## Crystals that contain cadmium and their calculated formation energy and net spin moment per atom

In the table below are the formation energy and net spin moment per atom of 20 crystals that contain cadmium. These values were not taken from elsewhere but calculated by us with LDA in VASP. The mean atomic mass depends only on the formula, so it is not an outcome of the calculations.

| crystal | mean atomic mass (u) | formation energy (eV/atom) | net moment per atom (μB) |
|---|---|---|---|
| Mn3Cd2Fe3 (P-6m2) | 70 | 0.369 | 0.86 |
| CdCo (P6/mmm) | 86 | 0.314 | 0.61 |
| LaDyZnCd (F-43m) | 120 | −0.273 | 1.18 |
| TmCd (CsCl type) | 141 | −0.395 | 0.61 |
| CdNiO2 (P3m1) | 51 | −0.853 | 0.44 |
| CdNi4HgO8 (F-43m) | 48 | −1.024 | 0.17 |
| CdNi2O4 (spinel) | 42 | −1.135 | 0.25 |
| MgCdNi4O8 (F-43m) | 36 | −1.380 | 0.24 |
| CaCdNi4O8 (F-43m) | 37 | −1.409 | 0.26 |
| Tm2CdS4 (spinel) | 83 | −1.549 | 0.54 |
| CdCuF4 (P4/mmm) | 42 | −1.853 | 0.00 |
| CdNiF4 (P4/mmm) | 41 | −1.869 | 0.00 |
| CdCoF4 (P4/mmm) | 41 | −1.996 | 0.00 |
| V2CdCuO7 (C2) | 35 | −2.061 | 0.09 |
| CdFeF4 (P4/mmm) | 41 | −2.102 | 0.00 |
| Mg4CdCuO6 (P2/m) | 31 | −2.349 | 0.08 |
| Sr3CdIrO6 (R-3c) | 60 | −2.361 | 0.05 |
| MgV4CdO8 (F-43m) | 33 | −2.483 | 0.14 |
| V4BeCdO8 (F-43m) | 32 | −2.506 | 0.14 |
| Sr6MgCdIr2O12 (R32) | 56 | −2.513 | 0.07 |

The 4 crystals that contain fluorine have a mean net spin moment per atom of 0.00 μB, against 0.36 μB for the remaining ones. Looking across the table, the formation energy and the net spin moment per atom mostly move together, so that a higher formation energy usually comes with a larger net spin moment per atom. The comparison between CdCuF4 and MgV4CdO8 runs the other way. Although the formation energy of CdCuF4 is higher, at −1.853 eV/atom against −2.483 eV/atom, its net spin moment per atom is smaller, at 0.00 μB against 0.14 μB.